I've put the minimum direct gaps of 11 crystals that contain silicon into the table below. The figures come from HSE06@PBE calculations run in GPAW 26.7.0. For the geometries, I used structures that had been relaxed with PBE beforehand. Unlike the other values, the mean atomic mass does not depend on the calculations, only on the formula.

```
crystal	minimum direct gap (eV)	mean atomic mass (u)
LiSi2N3 (Cmc2_1)	7.00	17.5
Zr3Si3N8 (P-6)	3.35	33.6
K2Si2Ge2O7 (P-3m1)	4.85	30.1
ZrSiO4 (Cmmm)	3.34	30.6
SiSn (P-6m2)	0.50	73.4
In4SiGe3O14 (R-3m)	2.76	42.2
HfSiGeS6 (P2)	2.52	52.4
HfSiGe2O8 (P2)	4.49	40.0
Si3Sn (R3)	0.92	50.7
HfZn2SiO6 (R3)	5.09	43.3
Zr3Si3N8 (Imm2)	2.49	33.6
```

The table suggests that the minimum direct gap tends to be smaller in crystals whose mean atomic mass is higher, at least as a rule. HfZn2SiO6 has a higher mean atomic mass than ZrSiO4 (43.3 u against 30.6 u), but its minimum direct gap, 5.09 eV, is larger than that of ZrSiO4, 3.34 eV. Of all the crystals here, LiSi2N3 has the largest minimum direct gap (7.00 eV) and SiSn the smallest (0.50 eV).